Calculated values only: formation energy and band gap of 12 crystals that contain sulfur, obtained with Quantum ESPRESSO at the PBE level. The column for mean atomic mass is taken from the formula of each crystal.

```
crystal            formation energy (eV/atom)  band gap (eV)  mean atomic mass (u)
Hf4CS2N (P-31m)                        -1.434          0.000                 100.5
Cd2TeS (Cm)                            -0.507          0.410                  96.1
Zn5Te2Se2S (Cm)                        -0.600          0.898                  77.2
Zn2Cd2TeS3 (Pmm2)                      -0.610          0.380                  72.4
Zn5TeSe2S2 (R3m)                       -0.656          0.235                  67.7
Zn5TeSeS3 (Imm2)                       -0.684          0.949                  63.0
TaNb2VS8 (Cmmm)                        -0.872          0.000                  56.2
GaCo4AuS8 (F-43m)                      -0.422          0.431                  54.2
BaCa3S4 (Pm-3m)                        -2.052          2.133                  48.2
NbVS4 (Pmma)                           -0.685          0.000                  45.3
AgS3N (R3c)                             0.414          0.000                  43.6
Mg6HgS7 (R-3m)                         -1.207          0.864                  40.8
```

For these entries, formation energy and band gap appear unrelated.

With PBE, calculated band gaps usually come out smaller than measured values.